The bulk modulus, shear modulus and mean nearest-neighbour distance of crystals of space group P3m1 that contain germanium

The bulk modulus, shear modulus and mean nearest-neighbour distance of 13 crystals of space group P3m1 that contain germanium were computed with MACE-MPA-0. MACE was used for all runs, and the table shows the results.

```
crystal         bulk modulus (GPa)  shear modulus (GPa)  mean nearest-neighbour distance (Å)
Ge5Pb                        56.19                   25                                2.521
NbSi3Ge2C2                  130.00                   40                                2.121
CoPdGe                      130.56                   34                                2.475
TaGeC2                      170.59                   62                                2.021
NdMn6Si3Ge3                 119.59                   82                                2.521
Si2GeC3                     194.21                  139                                1.913
Si4Ge2PbC3                   73.77                   31                                2.146
Ge3Sn7Pb2                    34.07                   10                                2.733
Si3Ge2Sn                     68.92                   32                                2.447
Co4PtRu2Si2Ge2              191.66                   47                                2.395
Co5Pt3SiGe3                 186.87                   32                                2.418
Co7SiGe                     222.62                   59                                2.371
Ge2Sn                        57.94                   24                                2.564
```

- As a tendency, the shear modulus is higher in crystals whose bulk modulus is higher.
- Co5Pt3SiGe3 and NdMn6Si3Ge3 break the tendency. With 186.87 GPa, Co5Pt3SiGe3 has a higher bulk modulus than NdMn6Si3Ge3, which has 119.59 GPa. Yet the shear modulus of Co5Pt3SiGe3, 32 GPa, is lower than that of NdMn6Si3Ge3, 82 GPa.
- Si2GeC3 and Co4PtRu2Si2Ge2 are close in bulk modulus, at 194.21 GPa and 191.66 GPa. In shear modulus they are far apart, at 139 GPa and 47 GPa.